Volume per atom and band gap of crystals of space group Amm2

Calculated volume per atom and band gap for 16 crystals of space group Amm2 (PW91, VASP 6.6.1).

```
crystal      volume per atom (Å³)  band gap (eV)
KLaHf2O6                   14.093            3.5
KHf2BiO6                   14.394            3.5
PbZrO3                     14.981            2.7
BaTiO3                     13.321            2.2
HfTiPb2O6                  13.827            2.2
PbTiO3                     12.984            2.1
KTaO3                      13.084            2.1
TiSnPb2O6                  14.758            1.7
SnPbO3                     14.339            0.9
Sn7C                       30.921            0.0
Y2Re4SiGeC2                16.089            0.0
Pb7C                       34.050            0.0
Zr3Ru2WSi3                 16.328            0.0
NbWSi3Ge                   14.762            0.0
TaWSi3Ge                   14.727            0.0
Ge7C                       20.773            0.0
```

The largest volume per atom in the table is that of Pb7C (34.050 Å³), the smallest that of PbTiO3 (12.984 Å³). On the whole, crystals with a larger band gap have a smaller volume per atom, though not without exception. KHf2BiO6 goes against this: its band gap is larger than that of PbTiO3 (3.5 eV against 2.1 eV), yet its volume per atom of 14.394 Å³ is larger than the 12.984 Å³ of PbTiO3. The volume per atom goes up steadily as one element is swapped for the next down its group (Ge7C 20.773 Å³, Sn7C 30.921 Å³, Pb7C 34.050 Å³). Mean volume per atom: 25.458 Å³ for the 4 crystals that contain carbon, 14.300 Å³ for the rest.

Densities from PW91 are usually slightly too low, since its volumes come out slightly too large. Not all of these crystals need be possible to make. The calculations do not settle that, and some exist only on paper.